**A table of formation energy and density for crystals of space group P4_2/mnm**

Here we summarize PET-OMat-S calculations in UPET of the formation energy and density for 18 crystals of space group P4_2/mnm. Note that the mean atomic mass comes from the formula alone, not from the calculations.

| crystal | formation energy (eV/atom) | mean atomic mass (u) | density (g/cm³) |
|---|---|---|---|
| AlP | -0.567 | 29.0 | 2.202 |
| ZnS | -0.780 | 48.7 | 3.807 |
| Al3Ru | -0.478 | 45.5 | 4.298 |
| MgNb2Se6 | -0.634 | 76.0 | 5.055 |
| V2Al | -0.161 | 43.0 | 5.085 |
| Nb2ZnSe6 | -0.478 | 80.6 | 5.536 |
| Nb2NiSe6 | -0.464 | 79.8 | 5.932 |
| CoGe3 | 0.101 | 69.2 | 6.649 |
| Ga3Fe | -0.231 | 66.3 | 6.846 |
| CoSn3 | 0.115 | 103.8 | 7.635 |
| TiNi4As2 | -0.412 | 61.8 | 7.945 |
| In3Ru | -0.148 | 111.4 | 8.005 |
| ZrNi4As2 | -0.550 | 68.0 | 8.423 |
| Ga3Re | -0.093 | 98.8 | 8.646 |
| HfNi4P2 | -0.783 | 67.9 | 9.295 |
| In3Os | 0.020 | 133.7 | 9.538 |
| HfNi4As2 | -0.492 | 80.4 | 10.065 |
| Tl3Fe | 0.286 | 167.2 | 11.206 |

- Crystals with a higher density mostly have a higher mean atomic mass as well, though the trend is not strict.
- Compare HfNi4P2 and Nb2ZnSe6. The density is higher for HfNi4P2 (9.295 g/cm³ against 5.536 g/cm³), but the mean atomic mass of HfNi4P2 is lower (67.9 u against 80.6 u), contrary to the trend.
- Why is Nb2ZnSe6 less dense than HfNi4P2 when its atoms are heavier? They take up more room, 24.2 Å³ per atom against 12.1 Å³, and that explains it.
- The density is highest for Tl3Fe, with 11.206 g/cm³, and lowest for AlP, with 2.202 g/cm³.
- Along TiNi4As2 7.945 g/cm³, ZrNi4As2 8.423 g/cm³, HfNi4As2 10.065 g/cm³, where one element moves down its group and the rest stays the same, the density goes up at every step.